**Computed values: formation energy, volume per atom and lattice parameter c of crystals with the wurtzite structure**

Below are the formation energy, volume per atom and lattice parameter c of 9 crystals with the wurtzite structure. We calculated them with PET-MAD-S 1.6+D3(BJ), using UPET 0.3.1. Unlike the other values, the mean atomic mass is simply worked out from the formula.

| crystal | formation energy (eV/atom) | volume per atom (Å³) | c (Å) | mean atomic mass (u) |
|---|---|---|---|---|
| LiBr | -1.8927 | 24.214 | 6.647 | 43 |
| AlN | -1.6904 | 10.302 | 4.964 | 20 |
| MgSe | -1.4719 | 25.937 | 6.786 | 52 |
| GaN | -0.7254 | 11.269 | 5.170 | 42 |
| AlAs | -0.5890 | 22.614 | 6.565 | 51 |
| GaAs | -0.4311 | 22.464 | 6.571 | 72 |
| CuBr | -0.4258 | 22.111 | 6.523 | 72 |
| AlSb | -0.2161 | 29.092 | 7.130 | 74 |
| GaSb | -0.2036 | 28.421 | 7.101 | 96 |

AlSb has the largest lattice parameter c in the table, at 7.130 Å. AlN has the smallest lattice parameter c, at 4.964 Å. Crystals with a larger volume per atom tend to have a larger lattice parameter c as well. The rule is not strict. Compare AlAs and GaAs. AlAs has the larger volume per atom, 22.614 Å³ against 22.464 Å³. But its lattice parameter c, 6.565 Å, is smaller than the 6.571 Å of GaAs.